Crystals that contain indium and their calculated minimum direct gaps

For 17 crystals that contain indium, the minimum direct gaps were obtained from WC calculations in SIESTA 5.4.2 and are collected in the following table. The crystal structures had been relaxed beforehand with PBE. The values of the mean atomic mass follow from the formula of each crystal and are not computed quantities.

```
crystal     structure  minimum direct gap (eV)  mean atomic mass (u)
Al2GaInO6          R3                    3.003                  33.5
Al3Ga2InN6       P3m1                    1.121                  34.9
AlInO3            R3c                    2.202                  38.0
AlInCu2O4        C2/m                    1.000                  41.6
Al2GaInP4       P-42m                    1.474                  45.3
YAlInN3          P2_1                    2.157                  45.5
AlInCdO4          R3m                    0.959                  45.5
GaInO3            R-3                    1.526                  46.5
AlIn3O6            R3                    1.532                  46.7
ScIn3O6            R3                    1.972                  48.5
AlGaInP3           Cm                    1.523                  50.7
Sr2In2O5         Ima2                    0.992                  53.9
In2O3            C2/m                    0.556                  55.5
AlIn5N6          P31m                    0.233                  57.1
Sr2InSbN4        C2/m                    0.550                  58.5
Mg2InAgSe4         Cm                    0.215                  73.4
In6AsP5            Cm                    0.196                  76.6
```

A higher mean atomic mass is generally accompanied by a smaller minimum direct gap, although the trend is not strict. A deviation is observed for ScIn3O6 compared with AlInCu2O4. Its mean atomic mass is higher (48.5 u against 41.6 u), but its minimum direct gap (1.972 eV) is larger than that of AlInCu2O4 (1.000 eV). The minimum direct gap ranges from 0.196 eV for In6AsP5 to 3.003 eV for Al2GaInO6.